For 7 crystals of space group R3m, the table shows the band gaps. These were obtained from TPSS calculations in VASP. Before these calculations, the structures were relaxed with PBEsol. The mean atomic mass in the table was not calculated. It is taken from the formula.

| crystal | mean atomic mass (u) | band gap (eV) |
|---|---|---|
| Y2ScGaN4 | 43.6 | 0.57 |
| AlIn3P4 | 61.9 | 1.23 |
| HfTiCN | 63.1 | 0.00 |
| AlIn3As4 | 83.9 | 0.23 |
| ScPb3B3 | 99.9 | 0.00 |
| AlIn3Sb4 | 107.3 | 0.20 |
| Bi3As5 | 125.2 | 0.00 |

In most cases, a larger band gap goes with a lower mean atomic mass. The tendency fails for AlIn3Sb4 and HfTiCN. Of the two, AlIn3Sb4 has the larger band gap, with 0.20 eV against 0.00 eV. But the mean atomic mass of AlIn3Sb4 is higher: 107.3 u against 63.1 u.